The table below gives calculated work function, surface energy and mean nearest-neighbour distance for 16 films with (10-10) faces, obtained with PBEsol as implemented in GPAW.

```
crystal         crystal structure    film  work function (eV)  surface energy (J/m²)  mean nearest-neighbour distance (Å)
InCuO2(10-10)                R-3m   3.8 Å                5.06                   1.19                               1.9109
Ta2NbC3(10-10)              P-3m1  10.9 Å                4.25                   3.70                               2.1135
AlP(10-10)              NiAs type  18.6 Å                5.72                   1.21                               2.4925
Hf2S(10-10)              P6_3/mmc   5.8 Å                4.02                   2.22                               2.5161
CoSn(10-10)                P6/mmm   7.5 Å                4.25                   1.47                               2.5185
FePd(10-10)             NiAs type   6.9 Å                4.94                   1.84                               2.5587
Ti2Ga(10-10)             P6_3/mmc  15.5 Å                3.92                   2.34                               2.5990
NiBi(10-10)             NiAs type   3.6 Å                4.59                   0.80                               2.6080
PtTe2(10-10)            CdI2 type   7.0 Å                4.87                   0.54                               2.6313
CaGe2(10-10)               P6_3mc  10.4 Å                3.61                   0.99                               2.6442
LiTlGe(10-10)              P6_3mc   7.8 Å                3.40                   0.49                               2.6570
AlGa(10-10)                  R-3m  10.0 Å                4.16                   0.74                               2.7745
YGaPb(10-10)                P-62m  19.9 Å                3.51                   0.85                               2.8458
Li5Mg(10-10)                P-62m  13.7 Å                2.99                   0.56                               3.0023
LuY(10-10)                   R-3m   7.0 Å                3.21                   1.22                               3.2768
Sr(10-10)                     hcp  10.9 Å                2.58                   0.40                               4.1251
```

AlP(10-10) has the largest work function of all entries, at 5.72 eV. At the other end is Sr(10-10), with 2.58 eV. There is a broad tendency for a larger work function to go with a smaller mean nearest-neighbour distance. The trend does not hold for PtTe2(10-10) and Hf2S(10-10). Although PtTe2(10-10) has the larger work function of the two (4.87 eV versus 4.02 eV), its mean nearest-neighbour distance of 2.6313 Å is larger than that of Hf2S(10-10) (2.5161 Å). The same holds for FePd(10-10) compared with Ta2NbC3(10-10): although the work function of FePd(10-10) (4.94 eV) is larger than that of Ta2NbC3(10-10) (4.25 eV), the mean nearest-neighbour distance of FePd(10-10) is larger, at 2.5587 Å against 2.1135 Å.